Calculated formation energy, band gap and mean nearest-neighbour distance of crystals of space group C2/m that contain tellurium

This table holds calculated formation energy, band gap and mean nearest-neighbour distance for 14 crystals of space group C2/m that contain tellurium. The method was PBEsol, and the program was VASP 6.6.1.

<table>
<tr><th>crystal</th><th>formation energy (eV/atom)</th><th>band gap (eV)</th><th>mean nearest-neighbour distance (Å)</th></tr>
<tr><td>Sr2FeTeO6</td><td>-1.8363</td><td>0.31</td><td>2.019</td></tr>
<tr><td>Ba2LaAg5Te6</td><td>-0.8227</td><td>0.75</td><td>2.877</td></tr>
<tr><td>Rb2TeSe4</td><td>-0.6218</td><td>0.70</td><td>2.764</td></tr>
<tr><td>Pb3Te2Se</td><td>-0.4203</td><td>0.46</td><td>3.112</td></tr>
<tr><td>Pb5Te4S</td><td>-0.4055</td><td>0.48</td><td>3.139</td></tr>
<tr><td>Pb4Te3S</td><td>-0.3999</td><td>0.55</td><td>3.078</td></tr>
<tr><td>Rh3Te4</td><td>-0.3974</td><td>0.00</td><td>2.630</td></tr>
<tr><td>CdPb5Te6</td><td>-0.3468</td><td>0.26</td><td>3.115</td></tr>
<tr><td>TaPt2Te6</td><td>-0.2729</td><td>0.00</td><td>2.709</td></tr>
<tr><td>BiTeS</td><td>-0.2318</td><td>0.00</td><td>2.749</td></tr>
<tr><td>Ge3PbTe2Se2</td><td>-0.2051</td><td>0.22</td><td>2.848</td></tr>
<tr><td>SbTeSe</td><td>-0.1244</td><td>0.27</td><td>2.670</td></tr>
<tr><td>Fe3Te4</td><td>-0.0899</td><td>0.00</td><td>2.536</td></tr>
<tr><td>MgHgTe10</td><td>-0.0312</td><td>0.00</td><td>2.838</td></tr>
</table>

Pb4Te3S and Rh3Te4 have nearly the same formation energy, -0.3999 eV/atom and -0.3974 eV/atom. Their band gap differs clearly: 0.55 eV against 0.00 eV. A higher formation energy usually goes with a smaller band gap in this table. SbTeSe goes against this. Its formation energy is higher than that of Rh3Te4 (-0.1244 eV/atom against -0.3974 eV/atom). Yet its band gap is larger (0.27 eV against 0.00 eV). Band gaps calculated with PBEsol are usually smaller than measured ones.